Below are calculated effective electron mass and band gap for 14 crystals of space group R3m that contain oxygen. The calculations used PBE and ran in CP2K. The atom positions and cell shapes come from an earlier relaxation with PBEsol.

```
crystal     electron mass (mₑ)  band gap (eV)
AlInCdO4                   0.2          1.068
CsLiTaNbO6                 1.2          2.574
BaAlInO4                   0.3          1.743
Zn2In2CdO6                 0.1          0.422
Ca2ZrTiO6                  1.1          2.918
CaHfO2                     0.8          0.422
MgAlInO4                   0.3          2.642
AlFeAs2O6                  2.9          0.931
Mg3ScGaO6                  0.5          2.684
ZrHfPb2O6                  0.3          3.007
BaSrHf2O6                  0.5          3.698
HfTiPb2O6                  1.2          2.561
CaAlInO4                   0.3          2.226
RbLiTaNbO6                 0.7          2.398
```

The effective electron mass and the band gap show no clear link in this table.